The table lists the calculated mean nearest-neighbour distance and band gap of 12 crystals that contain zinc, obtained with optPBE-vdW in VASP 6.6.1.

| crystal | structure | mean nearest-neighbour distance (Å) | band gap (eV) |
|---|---|---|---|
| CsZn4AsN2 | P4/mmm | 2.36 | 0.0 |
| ZnCd5Se6 | C2 | 2.66 | 0.0 |
| Zn2SiSnSb4 | I-4 | 2.69 | 0.0 |
| ZnInBiTe | R3m | 2.80 | 0.0 |
| ZnSe | P6_222 | 2.54 | 0.4 |
| Zn2GaAgSe4 | I-42m | 2.50 | 0.5 |
| Zn4AlGaAg2Se8 | Amm2 | 2.49 | 0.7 |
| Zn2AlAgSe4 | I-42m | 2.48 | 0.9 |
| La2MnZnO6 | R-3 | 2.04 | 1.7 |
| ZnS | P6_3mc | 2.37 | 2.0 |
| ZnGeO3 | R-3 | 1.93 | 2.1 |
| ZnCd2C3N6 | C2/m | 1.51 | 2.2 |

The band gap broadly runs against the mean nearest-neighbour distance: crystals whose mean nearest-neighbour distance is larger mostly have a smaller band gap. The tendency does not hold for Zn2GaAgSe4 and CsZn4AsN2: the mean nearest-neighbour distance of Zn2GaAgSe4 is larger (2.50 Å against 2.36 Å), while its band gap is larger (0.5 eV against 0.0 eV).